# Crystals of space group P4/nmm: bulk modulus, elastic constant C44 and lattice parameter a

The bulk modulus, elastic constant C44 and lattice parameter a shown for these 6 crystals of space group P4/nmm come from HSE06 calculations run in the unnamed code.

| crystal | bulk modulus (GPa) | C44 (GPa) | a (Å) |
|---|---|---|---|
| TaCrN | 332.56 | 154.1 | 2.980 |
| ScHfSn | 88.67 | 40.1 | 4.244 |
| ZrCoGe2 | 141.18 | 109.6 | 3.783 |
| TaNbN | 279.67 | 97.5 | 3.128 |
| ZrNiGe2 | 127.01 | 96.6 | 3.830 |
| TaPd | 223.12 | 127.6 | 3.277 |

Sorted by bulk modulus, the crystals fall in exactly the reverse order to that by lattice parameter a.